### Crystals of space group P3m1 that contain bismuth and their calculated lattice parameter a and formation energy

The table below lists the lattice parameter a and formation energy of 13 crystals of space group P3m1 that contain bismuth, as calculated with PET-OMAD-S in UPET. The mean atomic mass is given for reference. It is determined by the formula rather than by the calculations.

| crystal | a (Å) | mean atomic mass (u) | formation energy (eV/atom) |
|---|---|---|---|
| Ga2InBi3N6 | 3.41 | 80.44 | 0.273 |
| InBiSe | 4.03 | 134.26 | -0.160 |
| Ga3BiSbP | 4.20 | 95.15 | -0.073 |
| PdPtSnBi | 4.20 | 157.30 | -0.420 |
| PdPtBiSb | 4.22 | 158.06 | -0.366 |
| AuBiS2 | 4.24 | 117.52 | 0.009 |
| CaZn2BiAs | 4.31 | 90.95 | -0.420 |
| Ga3Bi2Sb | 4.42 | 124.81 | 0.002 |
| AlGaBi2 | 4.47 | 128.67 | 0.091 |
| CaMg2BiAs | 4.53 | 74.52 | -0.727 |
| Ca2Mg4Bi3As | 4.63 | 87.92 | -0.645 |
| In3Bi2Sb | 4.70 | 147.36 | 0.012 |
| In2Au3SnBi3 | 4.73 | 174.02 | -0.109 |

The lattice parameter a ranges from 3.41 Å for Ga2InBi3N6 to 4.73 Å for In2Au3SnBi3. In this table, the lattice parameter a and the formation energy show no clear relation to each other. Although the lattice parameter a of PdPtSnBi, 4.20 Å, is close to that of AuBiS2, 4.24 Å, their formation energies differ clearly: -0.420 eV/atom against 0.009 eV/atom.